**Values of density of states near the Fermi level and distance to the site's neighbours for point defects in crystals that contain silicon**

For 16 point defects in crystals that contain silicon, the table gives the density of states near the Fermi level and distance to the site's neighbours, all calculated in the unnamed code at the PBEsol level.

```
crystal     crystal structure                      defect  DOS within 0.4 eV of the Fermi level (states/eV per atom)  mean distance to neighbours (Å)
Si2GeSnC2                P3m1   B-doped, cell of 36 atoms                                                       0.10                            2.080
Si2GeSn                  P3m1                      25% Mg                                                       0.19                            2.562
YSi3                   I4/mmm  As-doped, cell of 32 atoms                                                       0.38                            2.675
HfTiSi2                Pmn2_1                    12.5% Zr                                                       0.35                            2.734
Nb5Si3               P6_3/mcm  Sb-doped, cell of 32 atoms                                                       0.64                            2.866
HfNi2Si2               I4/mmm  Ta-doped, cell of 45 atoms                                                       0.54                            2.934
Co3Ni2Si10               R-3m                    16.7% Au                                                       0.23                            2.506
NiPtSi2                    Pm                    16.7% Ge                                                       0.30                            2.714
SiGe2C                   P3m1  Al-doped, cell of 32 atoms                                                       0.15                            2.135
WSiC2                    P3m1                    11.1% Fe                                                       0.34                            1.964
W2MoSi4Ge2                 Cm  Al-doped, cell of 27 atoms                                                       0.20                            2.652
TiSi2                    Fddd                    12.5% Mg                                                       0.37                            2.762
Pt2Si                   P-62m                    16.7% Ge                                                       0.23                            2.557
CoNi3Si4                   Pm  Ge-doped, cell of 32 atoms                                                       0.29                            2.440
NbSiAs                 P4/nmm  Pb-doped, cell of 24 atoms                                                       0.25                            2.911
Si11Pb                   P3m1  As-doped, cell of 48 atoms                                                       0.15                            2.448
```

On the whole, a larger distance to the site's neighbours goes along with a higher density of states near the Fermi level in this table. Compare Si2GeSn with 25% Mg with WSiC2 with 11.1% Fe. Although the distance to the site's neighbours of Si2GeSn with 25% Mg is larger (2.562 Å against 1.964 Å), its density of states near the Fermi level is lower, at 0.19 states/eV per atom against 0.34 states/eV per atom. Pb-doped NbSiAs and As-doped YSi3 also go against the trend. Pb-doped NbSiAs has the larger distance to the site's neighbours (2.911 Å against 2.675 Å), yet its density of states near the Fermi level is lower (0.25 states/eV per atom against 0.38 states/eV per atom). The mean distance to the site's neighbours is 2.060 Å across the 3 crystals that contain carbon, compared with 2.674 Å across the others.